### Change in volume per atom and substitution energy for a set of zirconium-doped crystals

Here we collect calculated values of the change in volume per atom and substitution energy for 8 zirconium-doped crystals. Every value comes from PBEsol calculations run in the unnamed code.

| crystal | crystal structure | defect | change in volume (%) | substitution energy (eV) |
|---|---|---|---|---|
| La2ScInO6 | P2_1/c | Zr-doped, cell of 40 atoms | 0.27 | -3.381 |
| Rh | fcc | Zr-doped, cell of 27 atoms | 1.60 | -2.197 |
| Ni | fcc | Zr-doped, cell of 27 atoms | 3.26 | -0.920 |
| WMoSi2Ge2 | Amm2 | Zr-doped, cell of 36 atoms | 1.56 | -0.344 |
| Nb2C | CdI2 type | Zr-doped, cell of 27 atoms | 0.89 | 0.021 |
| Sc5Si3 | P6_3/mcm | Zr-doped, cell of 48 atoms | 0.02 | 0.048 |
| TiSi2 | P6_222 | Zr-doped, cell of 27 atoms | 2.10 | 0.340 |
| TiB2 | P6/mmm | Zr-doped, cell of 54 atoms | 1.28 | 0.674 |

The highest substitution energy in the table belongs to Zr-doped TiB2, at 0.674 eV, and the lowest to Zr-doped La2ScInO6, at -3.381 eV. Across the table, the change in volume per atom does not follow the substitution energy in any clear way.

Here the defects carry no charge, and the energies assume that atoms are exchanged with the pure elements.